The table below lists the minimum direct gap, density and mean nearest-neighbour distance of 9 crystals of two elements, calculated with rev-vdW-DF2 in VASP. The mean atomic mass is not a product of the calculations. It is fixed by the chemical formula.

| crystal | structure | mean atomic mass (u) | minimum direct gap (eV) | density (g/cm³) | mean nearest-neighbour distance (Å) |
|---|---|---|---|---|---|
| Y2Se3 | Pnma | 83 | 0.3 | 5.69 | 2.890 |
| LiBr | I4/mmm | 43 | 4.7 | 2.98 | 2.613 |
| SiSe2 | CdI2 type | 62 | 1.1 | 4.76 | 2.485 |
| TiS3 | P2_1/m | 36 | 0.3 | 3.26 | 2.257 |
| WS3 | P-42_1m | 70 | 1.1 | 3.76 | 2.178 |
| Sn2O3 | Cmcm | 57 | 1.8 | 6.56 | 2.151 |
| BP | R3m | 21 | 0.9 | 2.18 | 1.854 |
| HSe | P4_12_12 | 40 | 2.4 | 3.72 | 1.508 |
| HO | P4_12_12 | 9 | 4.2 | 1.88 | 1.012 |

The largest mean nearest-neighbour distance in the table belongs to Y2Se3, at 2.890 Å. The smallest belongs to HO, at 1.012 Å. There is a general tendency for the mean atomic mass to be higher in crystals whose mean nearest-neighbour distance is larger. Comparing LiBr with WS3 gives a counterexample. The mean nearest-neighbour distance is larger for LiBr (2.613 Å against 2.178 Å), while the mean atomic mass is lower (43 u against 70 u).